**Computed maximum shift of a host atom and outward shift of the neighbours for point defects in crystals that contain arsenic**

This table collects the maximum shift of a host atom and outward shift of the neighbours of 18 point defects in crystals that contain arsenic. Each value was calculated in VASP with PBE.

\begin{tabular}{lrrrr}
\hline
crystal & crystal structure & defect & max. shift of a host atom (Å) & mean outward shift of neighbours (Å) \\
\hline
Al3Sb2As & P-4m2 & Sb vacancy (site 3 of 3), cell of 23 atoms & 1.16 & -0.25 \\
Ga2SbAs & P3m1 & As vacancy (site 2 of 3), cell of 35 atoms & 1.06 & -0.24 \\
Ga2AsP & P-4m2 & P vacancy, cell of 31 atoms & 0.76 & -0.12 \\
Al4As3P & Cm & As vacancy (site 4 of 4), cell of 31 atoms & 0.66 & -0.20 \\
Ga3As2P & P3m1 & P vacancy, cell of 23 atoms & 0.56 & -0.13 \\
SrNi2As2 & I4/mmm & As vacancy, cell of 24 atoms & 0.56 & 0.55 \\
Sr2Pd4SbAs2P & P4mm & As-on-Pd antisite (next to 2 As and 2 P), cell of 30 atoms & 0.48 & 0.22 \\
ZnGeAsN & P3m1 & Ge vacancy, cell of 35 atoms & 0.37 & 0.26 \\
B2AsN & P-4m2 & As-on-N antisite, cell of 32 atoms & 0.36 & 0.36 \\
AlIn4As5 & R3m & In vacancy (site 2 of 4), cell of 29 atoms & 0.36 & -0.32 \\
Ga2In2SbAs3 & R3m & In vacancy (site 1 of 2), cell of 31 atoms & 0.32 & -0.30 \\
In4AsP2N & R3m & P-on-N antisite, cell of 32 atoms & 0.24 & 0.23 \\
CuAgAs2S2 & Pmn2\_1 & Ag vacancy, cell of 23 atoms & 0.23 & -0.17 \\
KMgAs & Pmmn & Mg vacancy, −3\% biaxial strain in the (100) plane, cell of 23 atoms & 0.20 & 0.06 \\
Al6Sb2AsP3 & C2 & As-on-Sb antisite, cell of 36 atoms & 0.15 & -0.14 \\
GaIn2As2P & Cm & In-on-Ga antisite (next to 3 As and 1 P), cell of 24 atoms & 0.15 & 0.12 \\
Al2In3Sb4As & Cm & Al-on-In antisite (site 3 of 3), cell of 30 atoms & 0.14 & -0.13 \\
Al3As2P & P3m1 & As-on-P antisite, cell of 24 atoms & 0.07 & 0.06 \\
\hline
\end{tabular}

The largest outward shift of the neighbours in the table belongs to the As vacancy in SrNi2As2 (0.55 Å), the smallest to the In vacancy in AlIn4As5 (−0.32 Å). Knowing the outward shift of the neighbours of a crystal in this table gives no clear indication of its maximum shift of a host atom.